Band gap and ionisation energy of films that contain sulfur

Listed here are 13 films that contain sulfur together with their band gap and ionisation energy. The values come from HSE06@PBE calculations run in GPAW. The crystal structures had been relaxed with PBE before these calculations.

\begin{tabular}{lrrrr}
\hline
crystal & crystal structure & film & band gap (eV) & ionisation energy (eV) \\
\hline
Ge2SnTe2S(010) & Cm & 6.3 Å & 0.938 & 4.970 \\
Ge4SnTe4S(010) & Cm & 8.4 Å & 1.238 & 5.052 \\
Pb3SeS2(100) & Imm2 & 8.6 Å & 1.772 & 5.206 \\
KSbS2(001) & C2/c & 5.9 Å & 2.214 & 5.380 \\
NaS(11-20) & P6\_3/mmc & 6.8 Å & 2.322 & 4.829 \\
CdPbTeS(11-20) & R3m & 6.4 Å & 2.485 & 5.491 \\
CdS(110) & zinc blende & 6.3 Å & 2.596 & 6.572 \\
Zn2TeS(11-20) & R3m & 8.2 Å & 2.619 & 6.047 \\
Rb2S3(100) & Cmc2\_1 & 7.6 Å & 2.686 & 5.037 \\
AlInS3(10-10) & R-3 & 5.5 Å & 2.769 & 7.099 \\
Zn3SO2(100) & Imm2 & 5.2 Å & 3.290 & 7.198 \\
RbLuSO(11-20) & R3m & 3.7 Å & 3.822 & 5.608 \\
Si5S8O2(110) & – & 10 Å, O at the surface & 4.402 & 8.402 \\
\hline
\end{tabular}

The band gap ranges from 0.938 eV for Ge2SnTe2S(010) to 4.402 eV for Si5S8O2(110). On the whole, the ionisation energy and the band gap rise together: a higher ionisation energy mostly goes with a larger band gap. Compare Ge4SnTe4S(010) with NaS(11-20): the ionisation energy is 5.052 eV for Ge4SnTe4S(010) and 4.829 eV for NaS(11-20), so Ge4SnTe4S(010) has the higher ionisation energy. Its band gap, however, is smaller, 1.238 eV against 2.322 eV. A similar ionisation energy does not mean a similar band gap. For Ge2SnTe2S(010) and Rb2S3(100), the ionisation energy is 4.970 eV and 5.037 eV, while the band gap is 0.938 eV and 2.686 eV.